### On the Debye temperature and mean nearest-neighbour distance of crystals that contain vanadium

The table lists Debye temperature and mean nearest-neighbour distance for 9 crystals that contain vanadium, calculated with MACE-MPA-0 in MACE. Whether every one of these crystals can be made is not shown by such calculations. Some exist only on paper.

| crystal | structure | elastic Debye temperature (K) | mean nearest-neighbour distance (Å) |
|---|---|---|---|
| VPbB2O6 | R-3 | 398.93 | 1.5629 |
| Ta2V2CN3 | Fmm2 | 511.01 | 2.1331 |
| TiVCo6N2 | Fm-3m | 601.99 | 2.0179 |
| V5WN6 | C2/m | 587.91 | 2.0710 |
| V6NiCu | Pm-3 | 406.27 | 2.3896 |
| Ta2VCN2 | Pm | 366.89 | 2.0584 |
| V2MnCo | P4/mmm | 427.32 | 2.4857 |
| Ta3Nb4VC8 | Cm | 429.28 | 2.2215 |
| TiNbVN3 | P3m1 | 670.95 | 2.0936 |

Across these crystals, the mean nearest-neighbour distance says little about the Debye temperature. V2MnCo shows the largest mean nearest-neighbour distance here (2.4857 Å), while VPbB2O6 shows the smallest (1.5629 Å).